Calculated elastic constant C11, maximum zone-centre phonon frequency without LO shift, bulk modulus and elastic constant C13 are given for 14 crystals that contain titanium. The calculations were done with PET-OMat-S in UPET.

```
crystal,structure,C11 (GPa),"max. phonon at Γ, no LO shift (cm⁻¹)",bulk modulus (GPa),C13 (GPa)
Zr3Ti2Ge3,P6_3/mcm,242.11,304.3,122.2,42.15
YTiSn,P4/nmm,97.55,215.6,72.1,45.02
Ti2Al12WMo,P4/mmm,183.13,366.5,119.4,61.10
Ti2V2CN,I-4m2,363.56,713.6,154.5,76.49
Ti2IrSi2,P4/mbm,354.73,465.8,177.1,99.01
TiMnAl2O6,R3,331.54,728.8,184.0,99.69
Hf2Ti2VN5,I4mm,451.60,617.9,253.7,124.84
Ti4CrFe2Ni,R3m,249.74,282.0,167.6,130.59
Ti2Nb2VN5,I4mm,468.38,652.8,271.8,142.79
TiAlC2,R-3m,350.23,689.5,209.2,157.24
Ti2Mo2CN3,P3m1,473.68,662.3,284.8,176.68
Ti3CrN4,P-6m2,420.40,592.3,258.5,186.66
ZrHfTi2Re8,P3m1,349.39,259.8,255.5,196.66
Ti2RuC2N,P-3m1,417.86,670.4,271.8,198.72
```

A tendency is seen between elastic constant C11 and bulk modulus. Where the elastic constant C11 is higher, the bulk modulus is mostly higher too. Ti2V2CN is an exception. Its elastic constant C11 is higher than that of TiMnAl2O6 (363.56 GPa against 331.54 GPa). Yet its bulk modulus, 154.5 GPa, is lower than that of TiMnAl2O6, 184.0 GPa.

The elastic constant C11 ranges from 97.55 GPa for YTiSn to 473.68 GPa for Ti2Mo2CN3. The crystals that contain nitrogen number 6. A mean elastic constant C11 of 432.58 GPa is found for them, against 269.80 GPa for the rest.